For 16 arsenic-doped crystals, the change in volume per atom and distance to the site's neighbours were calculated with LDA. The calculations were done in VASP 6.6.1. The table shows the results.

| crystal | crystal structure | defect | change in volume (%) | mean distance to neighbours (Å) |
|---|---|---|---|---|
| Pb4Te2SeS | R3m | As-doped, cell of 32 atoms | -0.299 | 2.9477 |
| TlSe | I4/mcm | As-doped, cell of 32 atoms | -1.660 | 2.6726 |
| GaInSb2 | R3m | As-doped, cell of 28 atoms | -1.459 | 2.5540 |
| Si5Sn3 | R3m | As-doped, +1.6% biaxial strain in the (0001) plane, cell of 32 atoms | -0.244 | 2.5449 |
| Cd3TeS2 | P3m1 | As-doped, −3% biaxial strain in the (0001) plane, cell of 24 atoms | -0.738 | 2.5416 |
| SiGe3 | P-4m2 | As-doped, cell of 32 atoms | 1.185 | 2.4973 |
| AlGa4Sb5 | R3m | As-doped, cell of 30 atoms | -1.292 | 2.4824 |
| MnTe2 | Pa-3 | As-doped, cell of 24 atoms | -0.993 | 2.4788 |
| SiGe | P3m1 | As-doped, cell of 24 atoms | -0.006 | 2.4550 |
| Si9Ge | R3m | As-doped, cell of 40 atoms | 0.030 | 2.4205 |
| MoSiC2 | P3m1 | As-doped, cell of 32 atoms | 2.919 | 2.4128 |
| Al2CS | R3m | As-doped, −2% biaxial strain in the (0001) plane, cell of 28 atoms | 1.312 | 2.3507 |
| Ga2InN3 | P3m1 | As-doped, cell of 24 atoms | 5.994 | 2.3429 |
| CoNiSi4 | P4/nmm | As-doped, cell of 48 atoms | 0.724 | 2.3223 |
| Si4SnC5 | R3m | As-doped, cell of 40 atoms | 3.528 | 2.2589 |
| AlN | wurtzite | As-doped, cell of 36 atoms | 4.772 | 2.2444 |

The distance to the site's neighbours ranges from 2.2444 Å for As-doped AlN to 2.9477 Å for As-doped Pb4Te2SeS. When the change in volume per atom is larger, the distance to the site's neighbours is usually smaller. One exception can be seen when As-doped Pb4Te2SeS is compared with As-doped AlGa4Sb5. As-doped Pb4Te2SeS has the larger change in volume per atom, -0.299 % against -1.292 %. But its distance to the site's neighbours is larger, 2.9477 Å against 2.4824 Å. Likewise, As-doped Si5Sn3 and As-doped MnTe2 go against the tendency. The change in volume per atom is larger for As-doped Si5Sn3 (-0.244 %) than for As-doped MnTe2 (-0.993 %). The distance to the site's neighbours of As-doped Si5Sn3 (2.5449 Å) is nevertheless larger than that of As-doped MnTe2 (2.4788 Å). I split the table into two groups. The 3 crystals that contain tellurium have a mean distance to the site's neighbours of 2.6560 Å. For the rest, the mean is 2.4276 Å.